### Shear modulus, transverse speed of sound and volume per atom across a set of crystals that contain niobium

For 10 crystals that contain niobium the table gives shear modulus, transverse speed of sound and volume per atom. The numbers were calculated with PET-MAD-S 1.6, run in UPET.

| crystal | structure | shear modulus (GPa) | transverse speed of sound (km/s) | volume per atom (Å³) |
|---|---|---|---|---|
| NbMoAs4 | Cm | 80 | 3.240 | 17.793 |
| NaNbSeS | P-6m2 | 46 | 3.044 | 19.104 |
| Nb4P4SeS3 | C2 | 67 | 3.460 | 16.574 |
| NbO2 | rutile | 48 | 2.859 | 11.792 |
| TaNb3N5 | Cm | 132 | 3.898 | 11.231 |
| Hf2NbWO8 | P1 | 85 | 2.981 | 11.044 |
| ZrHf3NbC3N2 | Imm2 | 160 | 3.853 | 12.045 |
| Nb4WMo3 | I4/mmm | 59 | 2.396 | 16.910 |
| NbMo5 | P2/m | 90 | 3.028 | 16.098 |
| Ta4NbN5 | P-6m2 | 221 | 4.020 | 10.764 |

The shear modulus spans from NaNbSeS, at 46 GPa, to Ta4NbN5, at 221 GPa. On the whole, the crystals with a higher transverse speed of sound are also the ones with a higher shear modulus. Nb4P4SeS3 breaks this: its transverse speed of sound is higher than that of NbMo5, 3.460 km/s against 3.028 km/s, yet its shear modulus is lower, 67 GPa against 90 GPa. The same thing happens with NaNbSeS and Hf2NbWO8. NaNbSeS has the higher transverse speed of sound of the two, 3.044 km/s compared with 2.981 km/s, and still its shear modulus of 46 GPa is lower than that of Hf2NbWO8, which is 85 GPa. Split the table: the 3 crystals that contain nitrogen average 171 GPa in shear modulus, the remaining ones 68 GPa.